A table of maximum gap near the Fermi level and maximum atomic spin moment for point defects in crystals that contain oxygen

Collected here are the maximum gap near the Fermi level and maximum atomic spin moment of 7 point defects in crystals that contain oxygen, as obtained from MS2 calculations in VASP. Before these calculations, all structures were relaxed with PBEsol.

| crystal | crystal structure | defect | max. gap near the Fermi level (eV) | max. spin moment of an atom (μB) |
|---|---|---|---|---|
| ZrHf3O8 | P-42m | Hf vacancy (site 2 of 2), cell of 23 atoms | 2.718 | 0.64 |
| CaCO3 | R-3c | Li interstitial, cell of 41 atoms | 2.637 | 0.30 |
| AlInO3 | R32 | Pb-doped, cell of 40 atoms | 1.328 | 0.20 |
| LaYAl2O6 | R32 | Pb-doped, cell of 40 atoms | 2.184 | 0.29 |
| Ti2MnNiO6 | R3 | V-doped, cell of 40 atoms | 0.453 | 1.65 |
| SiO2 | P3_121 | 5.56% N | 3.655 | 0.57 |
| ScZnGaO4 | R3m | Ga vacancy, cell of 27 atoms | 2.475 | 0.33 |

With 1.65 μB, V-doped Ti2MnNiO6 shows the largest maximum atomic spin moment of the set, whereas Pb-doped AlInO3, at 0.20 μB, shows the smallest maximum atomic spin moment. As far as this table shows, the maximum atomic spin moment cannot be told from the maximum gap near the Fermi level.